For 8 crystals that contain tellurium, we calculated the bulk modulus and mean nearest-neighbour distance with PBEsol in GPAW, and the results are collected below.

```
crystal        structure  bulk modulus (GPa)  mean nearest-neighbour distance (Å)
TaNbTe8             P422                40.3                                 2.86
Ca4TeSe3           Pm-3m                48.5                                 3.00
MgBeHg2Te4          P3m1                42.7                                 2.67
NaAgHgTe2          P-4m2                39.4                                 2.88
BaLi3GaTe4         P-43m                30.7                                 2.80
ZnInAgTe3             Cm                46.6                                 2.66
Li2Ga2Te3Se         Fmm2                34.2                                 2.53
MnTe         zinc blende                32.4                                 2.70
```

Knowing the bulk modulus of a crystal in this table tells one little about its mean nearest-neighbour distance. The bulk modulus is highest for Ca4TeSe3 and lowest for BaLi3GaTe4, at 48.5 GPa and 30.7 GPa respectively.